Maximum gap near the Fermi level, substitution energy and maximum atomic spin moment in a set of antimony-doped crystals

All of the numbers in the following table come from calculations with r2SCAN, run in VASP. They give the maximum gap near the Fermi level, substitution energy and maximum atomic spin moment of 8 antimony-doped crystals.

| crystal | crystal structure | defect | max. gap near the Fermi level (eV) | substitution energy (eV) | max. spin moment of an atom (μB) |
|---|---|---|---|---|---|
| BaTiB2O6 | R-3 | Sb-doped, cell of 40 atoms | 2.393 | 7.00 | 0.30 |
| SnS2 | – | Sb-doped, sheet, cell of 36 atoms | 0.983 | 2.49 | 0.23 |
| Cd4TeSeS2 | Pmm2 | Sb-doped, cell of 32 atoms | 0.292 | 2.31 | 0.24 |
| BeCd3S4 | P-43m | Sb-doped, cell of 32 atoms | 1.111 | 3.13 | 0.24 |
| MgZnSe2 | P3m1 | Sb-doped, cell of 36 atoms | 1.583 | 2.90 | 0.23 |
| InTe | – | Sb-doped, sheet, cell of 36 atoms | 1.186 | 1.51 | 0.21 |
| ZnSiN2 | Pna2_1 | Sb-doped, cell of 32 atoms | 2.113 | 6.55 | 0.19 |
| Cd3TeS2 | Cmc2_1 | Sb-doped, cell of 36 atoms | 0.696 | 2.01 | 0.25 |

Reading down the column, we find that the substitution energy is highest for Sb-doped BaTiB2O6, at 7.00 eV, and lowest for Sb-doped InTe, at 1.51 eV. There is a clear trend between the substitution energy and the maximum gap near the Fermi level. On the whole, the crystals with a higher substitution energy also show a larger maximum gap near the Fermi level.

Not every pair follows the trend, however. Sb-doped SnS2 has a higher substitution energy than Sb-doped InTe, with 2.49 eV compared with 1.51 eV, but its maximum gap near the Fermi level of 0.983 eV is smaller than the 1.186 eV of Sb-doped InTe. The mean substitution energy is 1.94 eV for the 3 crystals that contain tellurium and 4.41 eV for the crystals that remain.

The defects considered are neutral, and each energy is given for atoms that are exchanged with the pure elements.